**Young's modulus, elastic constant C13, elastic constant C33 and density in a set of crystals that contain boron**

The table below gives the Young's modulus, elastic constant C13, elastic constant C33 and density of 7 crystals that contain boron, calculated with r2SCAN+rVV10 in VASP.

```json
[
  {"crystal": "BAs (P-6m2)", "Young's modulus (GPa)": 99, "C13 (GPa)": -0.5, "C33 (GPa)": 23, "density (g/cm³)": 3.8},
  {"crystal": "BP (P-6m2)", "Young's modulus (GPa)": 115, "C13 (GPa)": -1.1, "C33 (GPa)": 25, "density (g/cm³)": 2.1},
  {"crystal": "BPO4 (I-4)", "Young's modulus (GPa)": 149, "C13 (GPa)": 55.0, "C33 (GPa)": 182, "density (g/cm³)": 2.8},
  {"crystal": "InBSbP (R3m)", "Young's modulus (GPa)": 122, "C13 (GPa)": 37.0, "C33 (GPa)": 194, "density (g/cm³)": 5.3},
  {"crystal": "TaB2 (P6/mmm)", "Young's modulus (GPa)": 508, "C13 (GPa)": 210.2, "C33 (GPa)": 473, "density (g/cm³)": 12.3},
  {"crystal": "HfB2 (P6/mmm)", "Young's modulus (GPa)": 585, "C13 (GPa)": 129.7, "C33 (GPa)": 473, "density (g/cm³)": 11.3},
  {"crystal": "VB2 (P6/mmm)", "Young's modulus (GPa)": 604, "C13 (GPa)": 126.5, "C33 (GPa)": 520, "density (g/cm³)": 5.2}
]
```

The density and the elastic constant C13 broadly rise together: entries whose density is higher mostly have an elastic constant C13 that is higher too. One departure from the trend involves BAs and BPO4. The density is 3.8 g/cm³ for BAs and 2.8 g/cm³ for BPO4, whereas the elastic constant C13 is −0.5 GPa and 55.0 GPa respectively, so the elastic constant C13 of BAs is lower despite its higher density. The 3 crystals that contain phosphorus have a mean density of 3.4 g/cm³, against 8.2 g/cm³ for the rest.